Results for crystals of space group R3m: density, mean nearest-neighbour distance and band gap

Listed below are 10 crystals of space group R3m with their density, mean nearest-neighbour distance and band gap, as obtained from PBEsol calculations in GPAW.

<table>
<tr><th>crystal</th><th>density (g/cm³)</th><th>mean nearest-neighbour distance (Å)</th><th>band gap (eV)</th></tr>
<tr><td>MgSO</td><td>2.77</td><td>1.883</td><td>0.00</td></tr>
<tr><td>TiTaC2</td><td>7.86</td><td>2.047</td><td>0.00</td></tr>
<tr><td>ZrTiCN</td><td>6.26</td><td>2.195</td><td>0.00</td></tr>
<tr><td>Ti3NbCo8</td><td>8.23</td><td>2.447</td><td>0.00</td></tr>
<tr><td>AlInBiP</td><td>5.59</td><td>2.505</td><td>0.00</td></tr>
<tr><td>Al2BiSb</td><td>5.24</td><td>2.687</td><td>0.48</td></tr>
<tr><td>Y2Pd2SiTe</td><td>6.91</td><td>2.698</td><td>0.21</td></tr>
<tr><td>CdPbSe2</td><td>6.06</td><td>2.702</td><td>0.97</td></tr>
<tr><td>NaBiTe2</td><td>5.09</td><td>2.930</td><td>0.85</td></tr>
<tr><td>K2TeI3Br3</td><td>3.98</td><td>2.995</td><td>1.44</td></tr>
</table>

A mean band gap of 0.83 eV is obtained for the 3 crystals that contain tellurium, compared with 0.21 eV for the others. A tendency is seen for the mean nearest-neighbour distance to be larger where the band gap is larger. An exception to this tendency is Al2BiSb: its band gap is larger than that of Y2Pd2SiTe (0.48 eV against 0.21 eV), yet its mean nearest-neighbour distance is smaller (2.687 Å against 2.698 Å).